Band gaps across crystals with the wurtzite structure

Below are band gaps of 11 crystals with the wurtzite structure, calculated with HSE06@PBE using GPAW. All structures had been relaxed with PBE before these runs. Mean atomic masses are from the formulas, not from the runs.

| crystal | band gap (eV) | mean atomic mass (u) |
|---|---|---|
| GeC | 3.18 | 42.32 |
| AlSb | 1.51 | 74.37 |
| SnC | 1.51 | 65.36 |
| SiC | 3.22 | 20.05 |
| SiSn | 0.63 | 73.40 |
| MgO | 4.99 | 20.15 |
| BeO | 9.29 | 12.51 |
| MgS | 4.36 | 28.18 |
| MgTe | 3.14 | 75.95 |
| BAs | 1.79 | 42.87 |
| ZnSe | 2.15 | 72.18 |

The mean atomic mass and the band gap tend to move in opposite directions: higher mean atomic mass, smaller band gap. Compare MgTe and SnC: the mean atomic mass of MgTe is higher (75.95 u against 65.36 u), while its band gap is larger (3.14 eV against 1.51 eV).